## Linear thermal expansion coefficient at 300 K, transverse speed of sound, shear modulus and bulk modulus of crystals of four elements

We consider 9 crystals of four elements. Their linear thermal expansion coefficient at 300 K, transverse speed of sound, shear modulus and bulk modulus were calculated at the PBEsol level with VASP and are listed in the table.

\begin{tabular}{lrrrrr}
\hline
crystal & structure & linear thermal expansion at 300 K (×10⁻⁶/K) & transverse speed of sound (km/s) & shear modulus (GPa) & bulk modulus (GPa) \\
\hline
B3SbAsP & Cm & 3.71 & 4.8 & 118.9 & 135.42 \\
ZnCdTeSe & Pmm2 & 6.45 & 1.8 & 19.0 & 51.00 \\
Nb4Fe4Sb3As & P-43m & 6.59 & 3.2 & 90.3 & 188.41 \\
ZrHfNi2Sn2 & P-4m2 & 7.98 & 3.0 & 81.8 & 137.61 \\
SrCaZnN2 & Cmcm & 11.99 & 3.1 & 40.5 & 78.09 \\
BaSr3Br2N2 & Pm & 16.55 & 2.3 & 26.0 & 47.97 \\
SrZnAsF & P4/nmm & 16.63 & 2.5 & 33.2 & 59.80 \\
BaAgSF & P4/nmm & 20.67 & 2.2 & 28.7 & 61.94 \\
SnPb2SeS2 & P-3m1 & 22.22 & 2.1 & 32.3 & 57.68 \\
\hline
\end{tabular}

The values of the bulk modulus span a range between BaSr3Br2N2, at 47.97 GPa, and Nb4Fe4Sb3As, at 188.41 GPa. A higher bulk modulus is mostly accompanied by a higher shear modulus in this set, though not in every case. Compared with BaSr3Br2N2, ZnCdTeSe has a higher bulk modulus (51.00 GPa versus 47.97 GPa) but a shear modulus that is lower (19.0 GPa versus 26.0 GPa), contrary to the general tendency. Averaged over the 3 crystals that contain arsenic, the bulk modulus is 127.88 GPa. For the remaining crystals, the average is 72.38 GPa.

Calculations of this kind do not show whether all of these crystals can be made, and some of them exist only on paper.